# Crystals of space group Pn-3m that contain oxygen: maximum zone-centre phonon frequency without LO shift, lattice parameter a and density

This table gives maximum zone-centre phonon frequency without LO shift, lattice parameter a and density for 6 crystals of space group Pn-3m that contain oxygen. They were computed in VASP 6.6.1 at the PBE level. PBE tends to overestimate volumes slightly, which makes the calculated densities slightly too low.

```
crystal  max. phonon at Γ, no LO shift (cm⁻¹)  a (Å)  density (g/cm³)
Hg2O                                      290   5.29              9.4
Ag2O                                      514   4.81              6.9
In2O                                      259   5.14              6.0
Cu2O                                      609   4.31              5.9
Na2O                                      419   5.05              1.6
Li2O                                      735   4.17              1.4
```

Crystals with a higher maximum zone-centre phonon frequency without LO shift mostly have a smaller lattice parameter a. Hg2O and In2O go against this tendency. The maximum zone-centre phonon frequency without LO shift of Hg2O is higher (290 cm⁻¹ against 259 cm⁻¹), yet its lattice parameter a is larger: 5.29 Å against 5.14 Å. Hg2O has the largest lattice parameter a, 5.29 Å, while Li2O has the smallest, 4.17 Å.